**Calculated values of band gap and mean nearest-neighbour distance for a set of crystals that contain arsenic**

For this table we calculated the band gap and mean nearest-neighbour distance of 9 crystals that contain arsenic, using r2SCAN+D4 as implemented in the unnamed code. The mean atomic mass column needs no calculation of its own, since the formula fixes it.

| crystal | mean atomic mass (u) | band gap (eV) | mean nearest-neighbour distance (Å) |
|---|---|---|---|
| Cd3As2 (Pn-3m) | 97.41 | 0.000 | 2.7509 |
| In3Sb2As (I-4m2) | 110.48 | 0.000 | 2.7462 |
| In4Sb3As (P-43m) | 112.44 | 0.000 | 2.7342 |
| In2SbAs (P-4m2) | 106.58 | 0.000 | 2.7045 |
| GaIn3As4 (Pmm2) | 89.23 | 0.236 | 2.5429 |
| GaAlAs2 (P-4m2) | 61.64 | 1.503 | 2.4467 |
| Cu3AsS4 (P-43m) | 49.23 | 0.000 | 2.2630 |
| AlGa2AsN4 (P-4m2) | 37.17 | 0.000 | 1.9527 |
| BiSbAs2O8 (Pm) | 50.71 | 3.871 | 1.7506 |

On the whole, mean nearest-neighbour distance and mean atomic mass rise together here: a larger mean nearest-neighbour distance usually comes with a higher mean atomic mass. One exception is Cd3As2. Its mean nearest-neighbour distance is larger than that of In4Sb3As (2.7509 Å against 2.7342 Å), yet its mean atomic mass is lower (97.41 u against 112.44 u). The mean nearest-neighbour distance spans from 1.7506 Å for BiSbAs2O8 up to 2.7509 Å for Cd3As2.